### Calculated elastic constant C44, bulk modulus and maximum zone-centre phonon frequency without LO shift of crystals that contain yttrium

For 13 crystals that contain yttrium we have calculated the elastic constant C44, bulk modulus and maximum zone-centre phonon frequency without LO shift with PET-OMat-S, using UPET 0.3.1, and the results are collected in the following table. A word of caution is in order: the calculations do not establish that each of these crystals can be made, and some of them exist only on paper.

| crystal | structure | C44 (GPa) | bulk modulus (GPa) | max. phonon at Γ, no LO shift (cm⁻¹) |
|---|---|---|---|---|
| SrYMg4 | P6_3mc | 15.7 | 33 | 279.5 |
| Y3Mg4Sc | Im-3m | 41.7 | 42 | 229.5 |
| GdYSb2 | R-3m | 44.5 | 55 | 160.2 |
| Y3Ag4 | R-3 | 19.3 | 65 | 155.6 |
| YCu | CsCl type | 35.5 | 70 | 141.0 |
| YTiFe4 | F-43m | 55.1 | 94 | 318.8 |
| Y3Ti3Al2C2 | P4mm | 59.0 | 95 | 682.9 |
| Y3Al2GaN6 | P3m1 | 27.1 | 126 | 762.6 |
| Y2InN3 | I4/mmm | 101.7 | 147 | 535.5 |
| GdYN2 | P4/mmm | 109.8 | 149 | 398.4 |
| YCoAgB2 | I-4m2 | 85.4 | 151 | 644.4 |
| Y2Sc2InN5 | R3m | 93.7 | 167 | 586.2 |
| Y2Sc5N7 | R-3m | 134.9 | 180 | 612.2 |

The maximum zone-centre phonon frequency without LO shift spans a range from 141.0 cm⁻¹ for YCu up to 762.6 cm⁻¹ for Y3Al2GaN6. Crystals with a higher bulk modulus tend to have a higher maximum zone-centre phonon frequency without LO shift as well, though the rule is not without exceptions. One departure from the rule is found in YCu, whose bulk modulus of 70 GPa is higher than the 33 GPa of SrYMg4, while its maximum zone-centre phonon frequency without LO shift of 141.0 cm⁻¹ is lower than the 279.5 cm⁻¹ of SrYMg4.